# Results for crystals of three elements: mean nearest-neighbour distance and density

For 11 crystals of three elements, mean nearest-neighbour distance and density were calculated with PET-MAD-S 1.6 in UPET and are given in the table. The mean atomic mass came from the formula, not from the calculations.

| crystal | structure | mean nearest-neighbour distance (Å) | density (g/cm³) | mean atomic mass (u) |
|---|---|---|---|---|
| Si2SnO6 | C2 | 1.65 | 3.51 | 30.1 |
| WSO6 | R-3 | 1.67 | 6.53 | 39.0 |
| HfTi3O8 | Cm | 1.88 | 4.95 | 37.5 |
| Li2SnF6 | P-31m | 1.99 | 4.29 | 27.4 |
| Sc3AlN4 | C2/m | 2.15 | 4.28 | 27.2 |
| Ta3W2C5 | R-3m | 2.19 | 14.93 | 97.1 |
| HfNbN2 | P-6m2 | 2.23 | 11.24 | 74.9 |
| In2CuS4 | spinel | 2.40 | 4.80 | 60.2 |
| Li3AgSe2 | R-3m | 2.53 | 4.49 | 47.8 |
| NbPtRh2 | P4/mmm | 2.74 | 13.86 | 123.5 |
| NaAuSe | P4/nmm | 2.91 | 7.54 | 99.6 |

Of the crystals listed, NaAuSe had the largest mean nearest-neighbour distance, 2.91 Å, and Si2SnO6 the smallest mean nearest-neighbour distance, 1.65 Å. On the whole, a higher mean atomic mass went with a larger mean nearest-neighbour distance in this table. Against this tendency, WSO6 had a higher mean atomic mass than Sc3AlN4 (39.0 u and 27.2 u) but a smaller mean nearest-neighbour distance (1.67 Å and 2.15 Å).